Using the unnamed code with rVV10, the mean nearest-neighbour distance, effective hole mass and effective electron mass were calculated for 9 crystals of two elements, and the table below presents them side by side.

```
crystal,structure,mean nearest-neighbour distance (Å),hole mass (mₑ),electron mass (mₑ)
PtS2,CdI2 type,2.434,0.7,0.3
TlF,rock salt,2.797,0.5,0.3
Ga2S5,C2/m,2.310,1.0,0.3
MgO,rock salt,2.126,0.9,0.3
PbBr2,P6_3mc,3.083,0.8,0.4
SnS2,R-3m,2.619,0.7,0.4
PbO,P6_3mc,2.304,2.1,0.5
MoSe2,R3m,2.569,0.9,0.7
CS2,Pnma,1.565,1.5,1.3
```

The mean nearest-neighbour distance ranges from 1.565 Å for CS2 up to 3.083 Å for PbBr2, so these two crystals mark the smallest and the largest mean nearest-neighbour distance in the table. As a tendency, the crystals whose effective hole mass is larger show a smaller mean nearest-neighbour distance, even if a few do not fit. Ga2S5 and MgO run against this tendency. Ga2S5 has the larger effective hole mass (1.0 mₑ against 0.9 mₑ), while its mean nearest-neighbour distance of 2.310 Å is larger than the 2.126 Å of MgO.